Using HSE06 in VASP, I worked out the electron affinity, band gap and ionisation energy for 14 films that contain germanium, and these calculated values make up the table below. The geometries come from an earlier relaxation with PBEsol.

| crystal | crystal structure | film | electron affinity (eV) | band gap (eV) | ionisation energy (eV) |
|---|---|---|---|---|---|
| GeO2(100) | P4_32_12 | 10.0 Å | 4.673 | 4.984 | 9.66 |
| ZrGeO4(100) | I-4m2 | 7.6 Å | 3.312 | 4.472 | 7.78 |
| ZnGeN2(010) | Pna2_1 | 12.8 Å | 3.912 | 2.930 | 6.84 |
| Si2Ge(100) | C2/m | 5.8 Å, H-capped | 3.046 | 2.253 | 5.30 |
| GeSnO4(001) | P2_1/c | 9.8 Å | 6.444 | 2.197 | 8.64 |
| SiGeSn(001) | C2/m | 5.3 Å, H-capped | 3.290 | 2.046 | 5.34 |
| Sc2Ge2Te3Se2(010) | Cm | 5.7 Å | 3.236 | 1.879 | 5.12 |
| Ge4SnTe2S3(11-20) | R3m | 4.0 Å | 3.657 | 1.643 | 5.30 |
| SiGe2Cl(001) | – | 10 Å, H-capped, Cl at the surface | 4.803 | 1.467 | 6.27 |
| Ge3Sn(10-10) | P-3m1 | 7.2 Å, H-capped | 3.504 | 1.307 | 4.81 |
| Ge3Te2S(010) | Cm | 4.0 Å | 3.794 | 1.193 | 4.99 |
| Ge4H(0001) | – | 13 Å, H-capped, H at the surface | 3.710 | 0.938 | 4.65 |
| Ge2SnS3(11-20) | P3m1 | 5.8 Å | 3.811 | 0.804 | 4.62 |
| GeSn2Te2S(11-20) | P3m1 | 6.3 Å | 4.024 | 0.669 | 4.69 |

Crystals whose ionisation energy is higher mostly turn out to have a larger band gap as well. One exception concerns SiGe2Cl(001) and Si2Ge(100). The ionisation energy is higher for SiGe2Cl(001) (6.27 eV) than for Si2Ge(100) (5.30 eV), while the band gap of SiGe2Cl(001), at 1.467 eV, is smaller than that of Si2Ge(100), at 2.253 eV. Looking at the band gap, the two ends of the range are GeO2(100) at 4.984 eV and GeSn2Te2S(11-20) at 0.669 eV.